Listed below are the lattice parameter a and Debye temperature of 16 crystals with the wurtzite structure. The numbers come from calculations with r2SCAN as the method and GPAW as the code.

| crystal | a (Å) | elastic Debye temperature (K) |
|---|---|---|
| AlN | 3.1111 | 962.9 |
| BP | 3.1917 | 1100.0 |
| GeC | 3.2244 | 756.9 |
| BeSe | 3.6443 | 462.4 |
| GaP | 3.8616 | 444.7 |
| SiGe | 3.9123 | 474.8 |
| ZnSe | 3.9885 | 280.4 |
| GaAs | 4.0029 | 346.1 |
| AlAs | 4.0095 | 400.4 |
| HgS | 4.2109 | 156.8 |
| ZnTe | 4.3004 | 231.1 |
| InAs | 4.3070 | 247.4 |
| GeSn | 4.3161 | 272.2 |
| HgSe | 4.3853 | 140.1 |
| InSb | 4.6086 | 201.9 |
| HgTe | 4.6445 | 134.0 |

Crystals with a larger lattice parameter a tend to have a lower Debye temperature. The lattice parameter a of GeSn is larger than that of HgS, 4.3161 Å compared with 4.2109 Å, and still its Debye temperature is higher: 272.2 K for GeSn, 156.8 K for HgS.

The lattice parameter a spans from 3.1111 Å for AlN to 4.6445 Å for HgTe. The lattice parameter a increases step by step in the series HgS 4.2109 Å, HgSe 4.3853 Å, HgTe 4.6445 Å, in which one element descends through its group. For the 3 crystals that contain mercury, the lattice parameter a averages 4.4136 Å. The others average 3.8830 Å.